Computed density of states near the Fermi level and maximum atomic spin moment of crystals of two elements

The following table gives the density of states near the Fermi level and maximum atomic spin moment for 12 crystals of two elements. These values come from AM05 calculations carried out in SIESTA. No calculation enters the mean atomic mass, which is fixed by the chemical formula.

| crystal | DOS within 0.2 eV of the Fermi level (states/eV per atom) | mean atomic mass (u) | max. spin moment of an atom (μB) |
|---|---|---|---|
| FeNi2 (cubic Laves) | 1.3 | 58 | 2.83 |
| TiAu (CsCl type) | 1.7 | 122 | 0.00 |
| Co3Si2 (P-6m2) | 1.0 | 47 | 0.36 |
| Co3Cu2 (C2/m) | 1.1 | 61 | 1.54 |
| CoRu (P2/m) | 1.4 | 80 | 0.38 |
| Al2Mo (antifluorite) | 1.3 | 50 | 0.00 |
| FeF2 (rutile) | 0.8 | 31 | 3.66 |
| TiCo (CsCl type) | 1.4 | 53 | 0.00 |
| MnBi (NiAs type) | 0.5 | 132 | 3.41 |
| Fe2Pd (Fmmm) | 0.8 | 73 | 2.75 |
| HfCo2 (cubic Laves) | 1.4 | 99 | 0.00 |
| CrC (rock salt) | 1.1 | 32 | 0.56 |

The density of states near the Fermi level mostly decreases as the maximum atomic spin moment increases. Compared with Co3Si2, FeNi2 has a larger maximum atomic spin moment (2.83 μB against 0.36 μB) but a higher density of states near the Fermi level (1.3 states/eV per atom against 1.0 states/eV per atom), contrary to the trend. Averaged over the 3 crystals that contain iron, the maximum atomic spin moment is 3.08 μB, against 0.69 μB for the other crystals.